**Calculation record: density and mean nearest-neighbour distance of crystals that contain arsenic**

Calculations with PET-MAD-S 1.6+D3(BJ) in UPET 0.3.1 gave the density and mean nearest-neighbour distance of 11 crystals that contain arsenic, which the table reports.

```
crystal        structure  density (g/cm³)  mean nearest-neighbour distance (Å)
BAsO4                I-4             3.67                                1.504
AlB7As8             Pmm2             3.84                                1.958
Al4AsP3            P-43m             2.75                                2.376
Ga2AsP             P-4m2             4.82                                2.388
AlGa3In2As3P3         P1             4.74                                2.412
GaAlAs2            P-4m2             4.55                                2.444
AlIn2As2P             Cm             4.81                                2.452
In5AsP4              R3m             4.96                                2.550
TaGaAs2Br2            Pm             6.63                                2.562
In6As5P             P3m1             5.50                                2.607
Mg4ZnHgAs4          P3m1             5.38                                2.653
```

TaGaAs2Br2 shows the highest density in the table, 6.63 g/cm³. The lowest density, 2.75 g/cm³, belongs to Al4AsP3. Crystals with a larger mean nearest-neighbour distance tend to have a higher density. GaAlAs2 and Ga2AsP depart from this tendency. The mean nearest-neighbour distance of GaAlAs2 is larger (2.444 Å against 2.388 Å), but its density is lower (4.55 g/cm³ against 4.82 g/cm³). A further exception concerns Mg4ZnHgAs4 and TaGaAs2Br2: Mg4ZnHgAs4 has the larger mean nearest-neighbour distance (2.653 Å against 2.562 Å), yet its density is lower (5.38 g/cm³ against 6.63 g/cm³). For the 5 crystals that contain aluminium, the mean density is 4.14 g/cm³. The remaining entries average 5.16 g/cm³.